The table below lists the extinction coefficient at 193 nm, median optical transition energy and reflectance at 589 nm of 15 crystals that contain oxygen, calculated with r2SCAN in VASP 6.6.1. Unlike the other columns, the mean atomic mass is not computed but simply read off from the formula.

\begin{tabular}{lrrrr}
\hline
crystal & extinction coefficient at 193 nm & median optical transition energy (eV) & mean atomic mass (u) & reflectance at 589 nm (\%) \\
\hline
K2TaNbO6 (R3m) & 1.505 & 6.4 & 44.8 & 16.58 \\
LiVO3 (R-3) & 1.240 & 5.7 & 21.2 & 21.53 \\
Zn2SiO4 (I-42d) & 0.268 & 11.6 & 31.8 & 8.05 \\
Sc2Ge2O7 (C2/m) & 0.707 & 9.2 & 31.6 & 9.86 \\
Sr2SiGeO6 (P4/mmm) & 0.116 & 11.3 & 37.2 & 11.40 \\
CaTa2Bi2O9 (I4/mmm) & 1.681 & 6.9 & 68.9 & 17.55 \\
Mg4SeO3 (Pm-3m) & 0.724 & 9.0 & 28.0 & 11.05 \\
NaNbO3 (P4mm) & 1.371 & 6.1 & 32.8 & 15.94 \\
Mg4ZnHgO6 (P-3m1) & 0.522 & 8.4 & 38.3 & 16.94 \\
MgSiO3 (R-3) & 0.000 & 14.3 & 20.1 & 6.88 \\
BaSrP2O6 (Cm) & 0.399 & 1.9 & 38.3 & 7.58 \\
Ti2SnPbO6 (I4mm) & 1.739 & 6.4 & 51.8 & 21.25 \\
Mg4Se3O (Pm-3m) & 1.976 & 6.9 & 43.8 & 17.96 \\
SrBi2O6 (P-31m) & 0.589 & 7.6 & 66.8 & 16.16 \\
ScAl2Ag3O6 (C2/m) & 1.039 & 5.5 & 43.2 & 18.25 \\
\hline
\end{tabular}

- Looking at the reflectance at 589 nm, MgSiO3 is at the low end of the table with 6.88 % and LiVO3 at the high end with 21.53 %.
- In general, where the extinction coefficient at 193 nm is higher, the reflectance at 589 nm is higher too, with some exceptions.
- It does not hold for K2TaNbO6 and ScAl2Ag3O6. Here the crystal with the higher extinction coefficient at 193 nm, K2TaNbO6 (1.505 against 1.039), is also the one whose reflectance at 589 nm is lower (16.58 % against 18.25 %).
- Likewise, CaTa2Bi2O9 does not follow the pattern relative to LiVO3. Its extinction coefficient at 193 nm is higher (1.681, compared with 1.240 for LiVO3), and yet its reflectance at 589 nm of 17.55 % is lower than the value of 21.53 % for LiVO3.
- Averaged over the 3 crystals that contain silicon, the reflectance at 589 nm is 8.78 %. For the rest it is 15.89 %.